Calculation setup: rev-vdW-DF2, code VASP 6.6.1. The table gives change in volume per atom and distance to the site's neighbours for 15 point defects in crystals that contain tungsten.

```
crystal	crystal structure	defect	change in volume (%)	mean distance to neighbours (Å)
NbWSe4	P-6m2	25% Bi	5.3	3.08
Nb2WMoS8	Pmm2	25% Bi	4.1	2.67
WMoTeSe3	P-3m1	16.7% In	1.9	2.85
WSe2	P6_3/mmc	12.5% Pt	1.9	2.58
W4Se5S3	P3m1	Bi-doped, cell of 36 atoms	1.4	2.90
TaWTe2Se2	P-6m2	Nb-doped, cell of 24 atoms	1.0	2.80
WSeS	Pm	25% Cl	0.6	2.56
W3MoTe2Se6	P3m1	Nb-doped, cell of 36 atoms	0.4	2.67
WMoS4	P-6m2	2.78% Cl	-0.2	2.50
NbWTe2Se2	P3m1	V-doped, cell of 24 atoms	-0.2	2.61
W2Mo2SeS7	P3m1	4.76% P	-0.6	2.42
W2TeSe3	P3m1	12.5% V	-0.8	2.51
WMoTe4	P-6m2	Br-doped, cell of 24 atoms	-0.9	2.62
NbWTeSe3	P3m1	P-doped, −1% biaxial strain in the (0001) plane, cell of 24 atoms	-1.0	2.40
W2Mo2Te5Se3	P3m1	6.67% As	-1.5	2.55
```

Of all entries, NbWSe4 with 25% Bi has the largest distance to the site's neighbours, at 3.08 Å. P-doped NbWTeSe3 has the smallest, at 2.40 Å. As a rule, change in volume per atom and distance to the site's neighbours go up together here: a larger change in volume per atom mostly comes with a larger distance to the site's neighbours. WSe2 with 12.5% Pt and Nb-doped W3MoTe2Se6 do not fit the tendency. The change in volume per atom of WSe2 with 12.5% Pt is larger (1.9 % against 0.4 %), while its distance to the site's neighbours is smaller (2.58 Å against 2.67 Å).